## Calculated density and volume per atom of crystals that contain magnesium

Calculations were carried out with VASP at the PBE level for 9 crystals that contain magnesium. The density and volume per atom obtained are listed below. Unlike the other quantities, the mean atomic mass follows from the composition alone and was not obtained from the calculations.

| crystal | structure | mean atomic mass (u) | density (g/cm³) | volume per atom (Å³) |
|---|---|---|---|---|
| Mg2CdS3 | P-1 | 43 | 3.8 | 18.88 |
| NaMgBr3 | cubic perovskite | 57 | 3.2 | 30.01 |
| BaMg3H4 | P3m1 | 27 | 2.6 | 17.03 |
| Mg2O5 | F-43m | 18 | 2.3 | 13.19 |
| Cs2Mg | antifluorite | 97 | 2.0 | 78.60 |
| MgHf2O | P6/mmm | 99 | 7.7 | 21.32 |
| Mg2BeS5 | P4/mmm | 27 | 2.6 | 17.07 |
| MgZr2O2 | P6/mmm | 48 | 4.0 | 19.58 |
| MgWSe3 | cubic perovskite | 89 | 6.6 | 22.28 |

Where the mean atomic mass is higher, the volume per atom is mostly larger too. MgHf2O goes against this: its mean atomic mass is higher than that of NaMgBr3 (99 u against 57 u), yet its volume per atom is smaller (21.32 Å³ against 30.01 Å³). Of all entries, Cs2Mg has the largest volume per atom and Mg2O5 the smallest, with 78.60 Å³ and 13.19 Å³ respectively.